# Calculated band gaps of crystals of three elements

The table below lists the band gaps of 13 crystals of three elements, as calculated with HSE06+D3(BJ) in VASP. The crystal structures had been relaxed with r2SCAN+D3(BJ) before these calculations were performed. No calculation enters the mean atomic mass, which is determined by the formula of each crystal.

\begin{tabular}{lrrr}
\hline
crystal & structure & mean atomic mass (u) & band gap (eV) \\
\hline
Ga2SeS & R3m & 63 & 2.07 \\
Al2TeSe & R3m & 65 & 1.72 \\
Sn3Se4S2 & Cm & 82 & 1.40 \\
In5BiSe9 & Cm & 100 & 1.36 \\
MoSeS & R3m & 69 & 1.35 \\
PTeI & P3m1 & 95 & 1.20 \\
GaIn7Se8 & Cm & 94 & 1.15 \\
ZrSn3Se8 & P-3m1 & 90 & 0.80 \\
Sb2AsS2 & C2/m & 77 & 0.60 \\
SnPbO2 & Pmm2 & 89 & 0.58 \\
Ti2Te3Se3 & Pm & 89 & 0.00 \\
TiWS4 & Cm & 60 & 0.00 \\
ZrTe2S & P2\_1/m & 95 & 0.00 \\
\hline
\end{tabular}

The band gap does not appear to follow the mean atomic mass in any systematic way for the crystals listed here. For GaIn7Se8 and ZrTe2S the mean atomic mass is nearly identical (94 u and 95 u), while the band gap differs noticeably (1.15 eV and 0.00 eV).